Crystals of space group I-42d: lattice parameter a, elastic constant C44 and elastic constant C11

Please find below the lattice parameter a, elastic constant C44 and elastic constant C11 of 9 crystals of space group I-42d, which I calculated with PET-OMat-S in UPET.

```
crystal,a (Å),C44 (GPa),C11 (GPa)
Lu2GeTe,6.53,3,39.16
Tl2GeTe,6.62,20,38.49
CdSnAs2,6.24,27,57.19
ZnGeSb2,6.20,27,59.25
ZnGeAs2,5.75,47,90.89
ZnGeP2,5.50,64,120.08
MgZnO2,4.61,69,150.23
Si2PbN4,6.89,120,277.51
ZnGeN2,4.60,135,238.56
```

Crystals with a higher elastic constant C44 tend, on the whole, to have a higher elastic constant C11 as well. An exception can be seen in Tl2GeTe, whose elastic constant C44 (20 GPa) is higher than that of Lu2GeTe (3 GPa), while its elastic constant C11 (38.49 GPa) is lower than that of Lu2GeTe (39.16 GPa).